## Computed ionisation energy, minimum direct gap and electron affinity for a set of films that contain selenium

The following table contains the calculated ionisation energy, minimum direct gap and electron affinity for 14 films that contain selenium. All values were obtained with HSE03 in VASP. Prior to these calculations, the structures were relaxed with PBEsol.

| crystal | crystal structure | film | ionisation energy (eV) | minimum direct gap (eV) | electron affinity (eV) |
|---|---|---|---|---|---|
| Zn3BeSeS3(11-20) | P3m1 | 3.7 Å | 6.9 | 4.3 | 2.64 |
| Be3CdSeS3(11-20) | R3m | 7.2 Å | 6.1 | 3.1 | 3.06 |
| CdPbSeS(11-20) | R3m | 4.1 Å | 5.5 | 2.8 | 3.04 |
| Cd2SeS(11-20) | – | 8 Å, Se at the surface | 6.5 | 2.6 | 3.85 |
| Zn5TeSe2S2(100) | Imm2 | 8.0 Å | 5.6 | 2.3 | 3.32 |
| Zn3CdHgSe5(100) | Imm2 | 8.2 Å | 5.9 | 1.9 | 3.94 |
| CdHgSeS(11-20) | R3m | 8.5 Å | 6.1 | 1.7 | 4.36 |
| GaInSe2(100) | Pmn2_1 | 9.9 Å | 5.9 | 1.5 | 4.49 |
| Ge2SnSe2S(11-20) | P3m1 | 7.9 Å | 5.0 | 1.2 | 3.85 |
| Pb3SeS2(10-10) | P-3m1 | 3.7 Å | 4.6 | 1.2 | 3.42 |
| Hg3Te2Se(100) | I-4m2 | 6.8 Å | 5.3 | 1.1 | 4.19 |
| SnSe(110) | – | 8 Å, Se at the surface | 4.7 | 1.0 | 3.76 |
| PbSe(001) | rock salt | 15.3 Å | 4.6 | 1.0 | 3.62 |
| Pb4SeS3(11-20) | R-3m | 10.5 Å | 4.5 | 0.3 | 4.21 |

When the crystals were compared pairwise, the one with the larger minimum direct gap usually also had the higher ionisation energy. An exception was CdPbSeS(11-20), whose minimum direct gap of 2.8 eV exceeded the 1.7 eV of CdHgSeS(11-20), while its ionisation energy of 5.5 eV was lower than the 6.1 eV of CdHgSeS(11-20). A mean minimum direct gap of 2.8 eV was found for the 3 crystals that contain zinc, against 1.6 eV for the others. With 4.3 eV, Zn3BeSeS3(11-20) showed the largest minimum direct gap of all entries. At the other end, the minimum direct gap of Pb4SeS3(11-20) was 0.3 eV.